# Elastic constant C44, Young's modulus and elastic constant C12 of selected crystals of space group P-3m1

Calculation setup: MACE-MPA-0, code MACE. The table gives elastic constant C44, Young's modulus and elastic constant C12 for 15 crystals of space group P-3m1.

| crystal | C44 (GPa) | Young's modulus (GPa) | C12 (GPa) |
|---|---|---|---|
| YScTi2O6 | 67.6 | 147.19 | 169 |
| MgCdS2 | 12.7 | 60.73 | 61 |
| WMo2N3 | 204.5 | 556.44 | 325 |
| VCuS2 | 22.9 | 70.19 | 38 |
| Ti3Al2Mo | 58.9 | 165.86 | 120 |
| ZrTa2Si3 | 145.1 | 200.57 | 43 |
| Ca2Li2Mg2O5 | 86.0 | 187.19 | 79 |
| Ti5NbN6 | 195.1 | 388.71 | 142 |
| FeMoP2 | 190.0 | 264.04 | 178 |
| AlInCu2S4 | 3.9 | 42.10 | 38 |
| YScFe2O6 | 89.3 | 161.57 | 120 |
| NbV2C3 | 229.2 | 464.75 | 179 |
| CrRe2 | 45.4 | 175.50 | 197 |
| CsRbCl2 | 7.1 | 8.34 | 12 |
| HgPt2S3 | 0.9 | 27.46 | 54 |

In most cases, the crystal with the higher Young's modulus also has the higher elastic constant C44. CrRe2 goes against this: its Young's modulus is higher than that of YScTi2O6 (175.50 GPa against 147.19 GPa), yet its elastic constant C44 is lower (45.4 GPa against 67.6 GPa). Of all entries, WMo2N3 has the highest Young's modulus, at 556.44 GPa. CsRbCl2 has the lowest, at 8.34 GPa.